Below are 10 crystals with the antifluorite structure with their density of states near the Fermi level and Fermi velocity, as calculated using Elk with WC. Relaxation of the crystal structures had been carried out with PBEsol beforehand. The column for mean atomic mass follows from each formula and is not an output of the calculations.

| crystal | mean atomic mass (u) | DOS within 0.2 eV of the Fermi level (states/eV per atom) | mean Fermi velocity (×10⁵ m/s) |
|---|---|---|---|
| In2Au | 142.20 | 0.34 | 11.6 |
| In2Pt | 141.57 | 0.38 | 11.3 |
| Ga2Au | 112.14 | 0.31 | 11.2 |
| Ga2Pt | 111.51 | 0.38 | 10.5 |
| Al2Au | 83.64 | 0.30 | 10.9 |
| Al2Pt | 83.01 | 0.39 | 9.9 |
| V2Ni | 53.53 | 1.82 | 2.5 |
| Al2Ru | 51.68 | 0.40 | 7.8 |
| Ti2Co | 51.56 | 0.95 | 2.8 |
| Al2Cu | 39.17 | 0.28 | 11.4 |

By and large, density of states near the Fermi level decreases as Fermi velocity increases across these crystals. Compare In2Au with Al2Au. The Fermi velocity of In2Au is higher (11.6 ×10⁵ m/s against 10.9 ×10⁵ m/s), yet its density of states near the Fermi level (0.34 states/eV per atom) is higher than that of Al2Au (0.30 states/eV per atom). Density of states near the Fermi level increases at every step of the series Al2Au 0.30 states/eV per atom, Ga2Au 0.31 states/eV per atom, In2Au 0.34 states/eV per atom, where a single element moves down its group.